# Calculated mean nearest-neighbour distance, work function and density of states near the Fermi level of films with (110) faces

Below are the calculated mean nearest-neighbour distance, work function and density of states near the Fermi level of 10 films with (110) faces. All values were obtained with PBEsol in GPAW.

| crystal | crystal structure | film | mean nearest-neighbour distance (Å) | work function (eV) | DOS within 0.2 eV of the Fermi level (states/eV per atom) |
|---|---|---|---|---|---|
| Pd(110) | fcc | 4.1 Å | 2.64 | 4.8 | 2.7 |
| IrRu(110) | P4/mmm | 3.8 Å | 2.54 | 5.4 | 1.8 |
| NiRu3(110) | Pmmm | 8.6 Å | 2.54 | 5.2 | 1.3 |
| ScS(110) | rock salt | 3.6 Å | 2.44 | 3.2 | 1.0 |
| VAu4(110) | I4/m | 9.0 Å | 2.76 | 5.0 | 0.9 |
| AuPt(110) | P4/mmm | 9.9 Å | 2.78 | 5.7 | 0.9 |
| ScAl(110) | CsCl type | 16.6 Å | 2.89 | 3.8 | 0.6 |
| SnAs(110) | – | 12 Å, Sn at the surface | 2.75 | 4.5 | 0.4 |
| TaC(110) | – | 8 Å, Ta at the surface | 2.03 | 4.2 | 0.4 |
| BeAlB(110) | half-Heusler | 5.2 Å | 2.10 | 4.7 | 0.3 |

ScAl(110) shows the largest mean nearest-neighbour distance, 2.89 Å, while TaC(110) shows the smallest mean nearest-neighbour distance, 2.03 Å. The work function and the mean nearest-neighbour distance show no clear relation in this table.